**Crystals that contain platinum: Young's modulus and maximum zone-centre phonon frequency without LO shift**

The table below holds Young's modulus and maximum zone-centre phonon frequency without LO shift for 15 crystals that contain platinum. All values were calculated with EAM using LAMMPS 22 Jul 2025.

| crystal | structure | Young's modulus (GPa) | max. phonon at Γ, no LO shift (cm⁻¹) |
|---|---|---|---|
| Ag2Au3Pt | P4mm | 90.77 | 162.7 |
| TiAlPt4 | F-43m | 105.67 | 211.4 |
| Fe6PdPt | P4/mmm | 117.11 | 254.4 |
| AuPt3 | Cu3Au type | 130.20 | 147.8 |
| AgAuPt2 | Pmm2 | 134.38 | 192.9 |
| CoCuPt | P3m1 | 136.71 | 262.0 |
| CoCu2Pt | P4mm | 136.83 | 275.4 |
| NiCu3Pt2 | Cm | 137.30 | 264.6 |
| CoCu5Pt | Cm | 146.76 | 271.4 |
| FeCo4Pt3 | I4/mmm | 147.54 | 260.7 |
| Fe3Ni5Pt4 | Pmmm | 148.25 | 271.6 |
| Co2Ni6Pd3Pt | Pmm2 | 153.61 | 280.1 |
| Fe2CoNi4Pt | Pmm2 | 162.56 | 300.4 |
| Co2NiPt | Cmmm | 164.55 | 284.5 |
| Co2Ni9Pt | P4/mmm | 201.88 | 312.5 |

- Crystals with a higher Young's modulus mostly have a higher maximum zone-centre phonon frequency without LO shift as well.
- FeCo4Pt3 and CoCu2Pt go against the trend. Young's modulus: 147.54 GPa and 136.83 GPa. Maximum zone-centre phonon frequency without LO shift: 260.7 cm⁻¹ and 275.4 cm⁻¹, so the maximum zone-centre phonon frequency without LO shift of FeCo4Pt3 is lower.
- AuPt3 against TiAlPt4 is a further case. The Young's modulus of AuPt3 is higher (130.20 GPa against 105.67 GPa), while its maximum zone-centre phonon frequency without LO shift, at 147.8 cm⁻¹, is lower than the 211.4 cm⁻¹ found for TiAlPt4.